Table of defect formation energy, maximum shift of a host atom and maximum gap near the Fermi level for point defects in crystals that contain scandium

Calculated values of defect formation energy, maximum shift of a host atom and maximum gap near the Fermi level are given below for 9 point defects in crystals that contain scandium. All were obtained with PBEsol in VASP 6.6.1.

| crystal | crystal structure | defect | defect formation energy (eV) | max. shift of a host atom (Å) | max. gap near the Fermi level (eV) |
|---|---|---|---|---|---|
| ScAl2N3 | P3m1 | N-on-Al antisite (site 2 of 2), cell of 24 atoms | 8.727 | 0.31 | 0.44 |
| ScAlIn2O6 | R3 | In vacancy (site 1 of 2), cell of 39 atoms | 8.246 | 0.37 | 2.26 |
| MgSc2S4 | spinel | Sc-on-Mg antisite, cell of 28 atoms | -0.368 | 0.04 | 1.65 |
| ScInCu2O4 | P-3m1 | Cu vacancy, cell of 31 atoms | 1.338 | 0.14 | 1.21 |
| YScN2 | P4/mmm | Sc interstitial, cell of 33 atoms | 4.540 | 0.56 | 0.45 |
| ScAl3O6 | P-3m1 | Sc-on-Al antisite (5-fold site), cell of 40 atoms | -0.059 | 0.13 | 4.14 |
| ScAlN2 | P3m1 | Sc-on-Al antisite, cell of 36 atoms | -1.008 | 0.18 | 3.22 |
| Sc2GaInO6 | R3 | Sc interstitial, cell of 41 atoms | 1.063 | 0.66 | 2.30 |
| Sc5Al3N8 | Cmm2 | Sc vacancy (site 3 of 4), cell of 31 atoms | 9.239 | 0.12 | 0.94 |

For the Sc vacancy in Sc5Al3N8, a defect formation energy of 9.239 eV is obtained, the highest in the table. The lowest, -1.008 eV, is obtained for the Sc-on-Al antisite in ScAlN2. The maximum gap near the Fermi level and the defect formation energy tend to move in opposite directions, a larger maximum gap near the Fermi level usually being accompanied by a lower defect formation energy. An exception is seen for the In vacancy in ScAlIn2O6 and the Cu vacancy in ScInCu2O4: the In vacancy in ScAlIn2O6 has the larger maximum gap near the Fermi level of the two (2.26 eV against 1.21 eV), yet its defect formation energy is higher (8.246 eV against 1.338 eV). A similar maximum gap near the Fermi level does not imply a similar defect formation energy: the In vacancy in ScAlIn2O6 and the Sc interstitial in Sc2GaInO6, with 2.26 eV and 2.30 eV, have a defect formation energy of 8.246 eV and 1.063 eV, respectively.